### Crystals of space group Pm: electronic permittivity, transverse speed of sound and Poisson's ratio

For each of 12 crystals of space group Pm, the table shows the electronic permittivity, transverse speed of sound and Poisson's ratio. These figures were computed with PBE, using VASP.

| crystal | electronic relative permittivity | transverse speed of sound (km/s) | Poisson's ratio |
|---|---|---|---|
| Si7SnC8 | 7.50 | 6.53 | 0.177 |
| Al2Ga3InP6 | 9.84 | 3.56 | 0.248 |
| Al2AsP | 8.80 | 3.80 | 0.257 |
| Al2GaInN4 | 5.70 | 4.29 | 0.265 |
| AlGaB2N4 | 5.20 | 5.56 | 0.266 |
| Si3Ge2SnN8 | 5.00 | 4.24 | 0.277 |
| BaTiSO2 | 6.01 | 2.54 | 0.278 |
| La2YScO6 | 4.13 | 2.52 | 0.283 |
| ScAl2GaN4 | 5.55 | 4.55 | 0.293 |
| SrPbS2O6 | 3.70 | 2.16 | 0.303 |
| TaSbO5 | 4.74 | 3.17 | 0.338 |
| YGaH2O4 | 3.87 | 2.96 | 0.341 |

As a rule here, the electronic permittivity is lower in crystals whose Poisson's ratio is higher. BaTiSO2 and AlGaB2N4 go against this. Although BaTiSO2 has the higher Poisson's ratio of the two (0.278 and 0.266), its electronic permittivity of 6.01 is higher than the 5.20 of AlGaB2N4.

Taken as a group, the 5 crystals that contain oxygen have a mean Poisson's ratio of 0.309. The remaining crystals have a mean of 0.255. Among these crystals, YGaH2O4 has the highest Poisson's ratio (0.341) and Si7SnC8 the lowest Poisson's ratio (0.177).